We computed density of states near the Fermi level, Fermi velocity and maximum atomic spin moment with WC in FLEUR MaX-R8.1 for 12 crystals that contain iridium, and the table gives the results. The geometries come from an earlier relaxation with PBE. The formula alone gives the mean atomic mass, so that column does not depend on the calculations.

| crystal | structure | DOS within 0.2 eV of the Fermi level (states/eV per atom) | mean atomic mass (u) | mean Fermi velocity (×10⁵ m/s) | max. spin moment of an atom (μB) |
|---|---|---|---|---|---|
| CoIrSiGe | Pmm2 | 0.499 | 87.97 | 3.6 | 0.578 |
| TiAl2Ir | I4/mmm | 0.808 | 73.51 | 2.7 | 0.973 |
| Mn2FeIr | Heusler | 0.919 | 89.49 | 3.1 | 2.691 |
| CoIr2Ru | C2/m | 1.168 | 136.11 | 4.2 | 1.160 |
| Co3Ir | P-6m2 | 1.209 | 92.25 | 2.8 | 1.758 |
| FePt2Ir | Heusler | 1.236 | 159.56 | 3.0 | 2.983 |
| NiCuIr | Fmm2 | 1.329 | 104.82 | 2.8 | 0.520 |
| Co3Ir | Cmmm | 1.375 | 92.25 | 2.9 | 1.867 |
| CoIr | R-3m | 1.438 | 125.58 | 3.8 | 1.463 |
| Ni2CuIr | Pmmm | 1.463 | 93.29 | 2.0 | 0.174 |
| Co2NiIr | P4/mmm | 1.533 | 92.19 | 2.6 | 1.538 |
| IrRu | CsCl type | 1.927 | 146.64 | 3.1 | 0.504 |

The largest maximum atomic spin moment in the table belongs to FePt2Ir (2.983 μB), the smallest to Ni2CuIr (0.174 μB). For these crystals, the density of states near the Fermi level does not follow the maximum atomic spin moment in any consistent way.